## Computed formation energy and band gap of selected crystals that contain chlorine

We calculated the formation energy and band gap of 14 crystals that contain chlorine with PBE+D3(BJ) in Quantum ESPRESSO 7.5, and the table summarizes the results. No calculation was needed for the mean atomic mass, since it follows from the formula.

| crystal | structure | formation energy (eV/atom) | mean atomic mass (u) | band gap (eV) |
|---|---|---|---|---|
| Zn3CdBr2Cl6 | P3m1 | −1.1586 | 56.75 | 3.11 |
| CdGeCl6 | R3 | −1.0016 | 49.72 | 2.43 |
| ZnCd3Br2Cl6 | P3m1 | −1.1672 | 64.59 | 2.86 |
| InAuNCl | R3m | 0.2567 | 90.31 | 0.00 |
| GaTeCl | Pnnm | −0.7504 | 77.59 | 2.13 |
| InCuCl4 | R-3m | −0.7488 | 53.36 | 0.49 |
| InAgCl4 | R-3m | −0.8078 | 60.75 | 1.10 |
| MgB2Cl8 | P-3m1 | −1.1102 | 29.96 | 3.48 |
| AlInAg2Cl8 | P-1 | −1.0942 | 53.43 | 1.89 |
| CaMg3Cl8 | C2/m | −2.1290 | 33.05 | 5.27 |
| LiAlBr2Cl2 | Cm | −1.5967 | 44.10 | 3.26 |
| AgAuICl | Pmm2 | −0.1970 | 116.80 | 0.17 |
| LiInCl4 | R-3m | −1.2685 | 43.93 | 2.04 |
| BiSCl | Pnma | −0.7969 | 92.16 | 1.78 |

Of all the crystals listed, CaMg3Cl8 has the largest band gap, at 5.27 eV. The smallest value belongs to InAuNCl, at 0.00 eV. The band gap and the formation energy tend to move in opposite directions here: a larger band gap usually comes with a lower formation energy. MgB2Cl8 and LiInCl4 go against this trend. MgB2Cl8 has the larger band gap of the two (3.48 eV against 2.04 eV), yet its formation energy (−1.1102 eV/atom) is higher than that of LiInCl4 (−1.2685 eV/atom). If we separate out the 5 crystals that contain indium, their mean band gap comes to 1.10 eV, against 2.72 eV for the rest.